For 11 crystals that contain gold I calculated the volume per atom and density with optB88-vdW, using CP2K 2026.2, and collected the results in the table below. Unlike the other columns, the mean atomic mass is simply worked out from the formula.

| crystal | volume per atom (Å³) | density (g/cm³) | mean atomic mass (u) |
|---|---|---|---|
| Ti3AuC (Pm-3m) | 14.560 | 8.042 | 71 |
| AuBiNF (P3m1) | 19.362 | 9.412 | 110 |
| Au3AsSeS2 (Cm) | 23.321 | 8.228 | 116 |
| AlAuPt2F12 (P-1) | 13.046 | 6.699 | 53 |
| InAu2Bi3 (P4/mmm) | 27.276 | 11.523 | 189 |
| MgAu (CsCl type) | 17.973 | 10.222 | 111 |
| AuAsF4 (Cmmm) | 16.747 | 5.749 | 58 |
| RbAuI3 (C2/m) | 41.338 | 5.328 | 133 |
| AuBS2 (Pmc2_1) | 20.273 | 5.568 | 68 |
| AuBr (P4_2/ncm) | 28.099 | 8.181 | 138 |
| AuBiF4 (Cmmm) | 19.245 | 6.931 | 80 |

If you sort by volume per atom, RbAuI3 comes out on top with 41.338 Å³ and AlAuPt2F12 at the bottom with 13.046 Å³. Volume per atom and mean atomic mass broadly move in the same direction in this set: a larger volume per atom tends to come with a higher mean atomic mass. For AuBS2 and MgAu, the volume per atom is 20.273 Å³ and 17.973 Å³, and the mean atomic mass is 68 u and 111 u. Here the crystal with the larger volume per atom has the lower mean atomic mass, against the tendency. The mean volume per atom is 17.100 Å³ for the 4 crystals that contain fluorine and 24.691 Å³ for all the others. A word of caution: this kind of calculation says nothing about whether each crystal can actually be made, and some are known only on paper.